Comparison of mean nearest-neighbour distance, band gap and density across crystals of four elements

The table below lists the mean nearest-neighbour distance, band gap and density of 19 crystals of four elements, as calculated with PBE+D3(BJ) in CP2K. No calculation is needed for the mean atomic mass, which is determined by the formula of each crystal.

```
crystal	structure	mean atomic mass (u)	mean nearest-neighbour distance (Å)	band gap (eV)	density (g/cm³)
Rb3KCl2F2	Pm	51	2.855	4.7	2.7
Al4SbPS3	P-6m2	40	2.433	0.0	3.2
CsRbGeF6	F-43m	45	2.136	6.0	3.8
RbGeIBr2	P4/mmm	89	3.006	0.2	4.2
Al3In2As4P	Cm	64	2.454	1.0	4.4
Al2GaSbAs2	Imm2	66	2.487	1.0	4.4
AlGaSbAs	Pmm2	73	2.534	0.2	4.7
GaBSbN	P-6m2	54	2.028	0.0	4.9
Cs2CdHgBr6	Fm-3m	106	3.011	0.0	5.0
Zn3CdTe2S2	Cmm2	78	2.468	0.7	5.2
CdSnSbP	R3m	96	2.605	0.0	5.3
Zn3CdTeSe3	Pmm2	84	2.521	0.8	5.4
GaIn2Sb2As	P3m1	103	2.689	0.0	5.5
LaAgSO	P3m1	74	2.414	0.2	5.6
AlGa2InSe6	R3	76	2.541	0.0	5.6
AlGaIn2Se6	R3	80	2.583	0.0	5.7
AlInBiAs	Pmm2	106	2.619	0.0	5.9
SrCuSnO4	I4mm	48	2.105	0.0	6.0
Bi4S4ICl3	Pm	100	2.767	1.5	6.2
```

The largest mean nearest-neighbour distance in the table is found for Cs2CdHgBr6, at 3.011 Å, and the smallest mean nearest-neighbour distance for GaBSbN, at 2.028 Å. If the crystals are compared pairwise, the one with the higher mean atomic mass mostly also has the larger mean nearest-neighbour distance. The trend does not hold for Zn3CdTeSe3 and Rb3KCl2F2: although Zn3CdTeSe3 has the higher mean atomic mass of the two (84 u against 51 u), its mean nearest-neighbour distance of 2.521 Å is smaller than the 2.855 Å of Rb3KCl2F2.

The band gaps from PBE+D3(BJ) are, as a rule, smaller than measured band gaps.